Crystals with the rutile structure, lattice parameter c, density and volume per atom from calculation

For 7 crystals with the rutile structure, the lattice parameter c, density and volume per atom given below were calculated with SevenNet-l3i5+D3(BJ) using SevenNet 0.13.0.

```
crystal	c (Å)	density (g/cm³)	volume per atom (Å³)
HfO2	3.218	9.27	12.562
SnO2	3.234	6.73	12.404
GeO2	2.902	6.05	9.567
ZrO2	3.278	5.19	13.141
SiO2	2.684	4.21	7.903
TiO2	2.962	4.20	10.515
CaF2	3.579	2.69	16.042
```

Among these crystals the density is highest for HfO2 (9.27 g/cm³) and lowest for CaF2 (2.69 g/cm³). Density and lattice parameter c are not clearly related in these crystals. The density increases steadily down the group: TiO2 4.20 g/cm³, ZrO2 5.19 g/cm³, HfO2 9.27 g/cm³.